**Crystals that contain nitrogen compared by longitudinal speed of sound and transverse speed of sound**

Below are longitudinal speed of sound and transverse speed of sound of 6 crystals that contain nitrogen. None of the values is measured. They were computed in VASP with TPSS. The formula determines the mean atomic mass. No calculation was involved.

| crystal | structure | mean atomic mass (u) | longitudinal speed of sound (km/s) | transverse speed of sound (km/s) |
|---|---|---|---|---|
| LiRuN | P6_3mc | 40.67 | 5.2 | 2.404 |
| V4CN3 | Pm-3m | 32.23 | 9.6 | 5.349 |
| AlN | zinc blende | 20.49 | 10.6 | 6.130 |
| HfN | rock salt | 96.25 | 6.0 | 3.437 |
| AlN | NiAs type | 20.49 | 11.1 | 6.763 |
| ZrN | rock salt | 52.62 | 8.0 | 4.629 |

At the top of the longitudinal speed of sound range is AlN (NiAs type), with 11.1 km/s. At the bottom is LiRuN, with 5.2 km/s. Ranking by transverse speed of sound gives the ranking by longitudinal speed of sound without a single change.